Using VASP at the PBE level, I obtained the density, band gap and lattice parameter a of 8 crystals of space group Im-3m that contain oxygen, as listed below. I keep in mind that PBE usually gives band gaps smaller than those measured. I keep in mind that PBE usually overestimates volumes slightly, so the densities are slightly too low.

```
crystal      density (g/cm³)  band gap (eV)   a (Å)
Re3MoO12                6.41          0.000  7.5984
La4Al3FeO12             6.62          0.000  7.6281
La4AlFe3O12             6.81          0.000  7.7155
Sr4Zr3TiO12             5.13          2.688  8.2369
Ba4TiSn3O12             6.65          1.921  8.2996
Ba3SrHf4O12             7.99          3.629  8.3590
Ba4HfSn3O12             7.20          1.937  8.3794
Ba4ZrSn3O12             6.67          2.154  8.3969
```

Crystals with a larger band gap mostly have a larger lattice parameter a as well. The tendency does not hold for Sr4Zr3TiO12 and Ba4HfSn3O12: although the band gap of Sr4Zr3TiO12 (2.688 eV) is larger than that of Ba4HfSn3O12 (1.937 eV), the lattice parameter a of Sr4Zr3TiO12 (8.2369 Å) is smaller than that of Ba4HfSn3O12 (8.3794 Å). Comparing Ba3SrHf4O12 with Ba4ZrSn3O12 gives another exception: although Ba3SrHf4O12 has the larger band gap, 3.629 eV against 2.154 eV, its lattice parameter a (8.3590 Å) is smaller than that of Ba4ZrSn3O12 (8.3969 Å).